**Calculated values of density, density of states near the Fermi level and mean nearest-neighbour distance for crystals that contain tantalum**

Using vdW-DF-cx in SIESTA 5.4.2, we calculated the density, density of states near the Fermi level and mean nearest-neighbour distance of 12 crystals that contain tantalum, which the table below summarizes. The mean atomic mass follows from the formula alone and does not depend on the calculations.

```
crystal,density (g/cm³),DOS within 0.2 eV of the Fermi level (states/eV per atom),mean nearest-neighbour distance (Å),mean atomic mass (u)
Li2TaO2 (P-3m1),8.16,0.18,1.92,45.37
TaVS5 (Amm2),4.03,0.55,2.30,56.03
TaWMoP3 (Cm),10.31,0.50,2.46,92.28
TaC (rock salt),14.50,0.31,2.23,96.48
TaN (P-62m),14.31,0.10,2.08,97.48
ZrTa3Si3Ge (Pm),10.22,0.54,2.54,98.87
TaP (P-62m),9.92,0.35,2.43,105.96
TaWTe2S2 (Cm),8.76,0.69,2.55,114.02
TaPtTe2S2 (P2/m),8.79,0.48,2.56,115.89
TaWC (P3m1),16.00,0.33,2.14,125.60
TaGe (P2_13),12.60,0.33,2.60,126.79
ZrTa2 (cubic Laves),12.67,1.92,2.92,151.04
```

A higher density of states near the Fermi level is, in most cases, accompanied by a larger mean nearest-neighbour distance. TaVS5 departs from this trend. Its density of states near the Fermi level is higher than that of TaGe (0.55 states/eV per atom against 0.33 states/eV per atom), yet its mean nearest-neighbour distance is smaller (2.30 Å against 2.60 Å). ZrTa2 has the highest density of states near the Fermi level in the table, and TaN has the lowest density of states near the Fermi level.